## Worked example: band gap, lattice parameter a, density and lattice parameter b of crystals of space group P1 that contain sulfur

For this exercise we calculated the band gap, lattice parameter a, density and lattice parameter b of 10 crystals of space group P1 that contain sulfur with PBE+D3(BJ), using GPAW 26.7.0, and collected the results in the table.

| crystal | band gap (eV) | a (Å) | density (g/cm³) | b (Å) |
|---|---|---|---|---|
| SnSeS | 0.7 | 6.4901 | 5.3 | 6.49 |
| Se8S | 0.6 | 6.4553 | 5.1 | 6.49 |
| Se5S4 | 1.0 | 6.3120 | 4.1 | 6.36 |
| TaNbW2S8 | 0.0 | 6.1884 | 7.0 | 6.46 |
| Se2S7 | 1.4 | 6.1530 | 3.0 | 6.25 |
| ZnCdAsPS6 | 1.7 | 6.1201 | 3.8 | 6.12 |
| ZrSn3Se3S5 | 0.4 | 5.8925 | 5.0 | 7.43 |
| Si2Se3S | 1.7 | 5.6996 | 3.4 | 5.75 |
| NbWMoS6 | 0.0 | 5.5614 | 6.0 | 5.56 |
| Mo3Se2S4 | 0.7 | 5.5257 | 5.9 | 5.53 |

- The density ranges from 3.0 g/cm³ for Se2S7 to 7.0 g/cm³ for TaNbW2S8.
- In most cases, the crystal with the larger band gap has the lower density.
- The tendency does not hold for Mo3Se2S4 and ZrSn3Se3S5. The band gap of Mo3Se2S4 is larger, 0.7 eV against 0.4 eV, but its density, 5.9 g/cm³, is higher than that of ZrSn3Se3S5, 5.0 g/cm³.

Not all of these crystals need be possible to make. The calculations do not settle that question, and some entries exist only on paper.